### A table of crystals that contain silicon with their effective hole mass, mean nearest-neighbour distance and bulk modulus

In this exercise we examine 18 crystals that contain silicon. The table reports their effective hole mass, mean nearest-neighbour distance and bulk modulus, each calculated with GFN1-xTB as implemented in tblite 0.8.0. Calculations of this kind leave open whether every one of these crystals can be made, and some of them exist only on paper.

```
crystal     structure  hole mass (mₑ)  mean nearest-neighbour distance (Å)  bulk modulus (GPa)
ZrSi4GeN8          P1             2.3                                 1.78               159.3
TiSi8SnC10         Pm             1.2                                 1.92               195.6
Si4PbC5           R3m             1.5                                 1.94               180.0
Si5Ge6Sn           C2             0.2                                 2.47                75.8
Si5PbN8           I-4             1.7                                 1.79               178.8
Si11Sn             Cm             0.3                                 2.42                82.4
Si3Ge2PbC6       P31m             0.9                                 1.96               174.9
Si4GePbN8         I-4             1.9                                 1.79               160.7
Si8GeSnC10         P1             0.8                                 1.93               195.2
Si3PbC4          Amm2             1.0                                 1.96               176.5
SiGe               Cm             0.2                                 2.44                77.4
Si4GeSnN8         R3m             0.8                                 1.88               212.2
TiSi3C4         P-4m2             1.2                                 1.92               184.8
HfSi5N8          R-3m             1.0                                 1.86               223.3
Si5SnC6            C2             0.8                                 1.93               194.8
Si4GePbN8          Pm             1.6                                 1.81               147.0
Si9Sn           I-4m2             0.3                                 2.43                82.0
Si9Ge5             Cm             0.2                                 2.44                79.4
```

- The 6 crystals that contain nitrogen have a mean effective hole mass of 1.6 mₑ, the others one of 0.7 mₑ.
- The effective hole mass and the mean nearest-neighbour distance tend to move in opposite directions: where the effective hole mass is larger, the mean nearest-neighbour distance is mostly smaller.
- The tendency does not hold in every case. Compare Si4PbC5 and Si4GeSnN8: the former has the larger effective hole mass (1.5 mₑ against 0.8 mₑ), but its mean nearest-neighbour distance is larger (1.94 Å against 1.88 Å).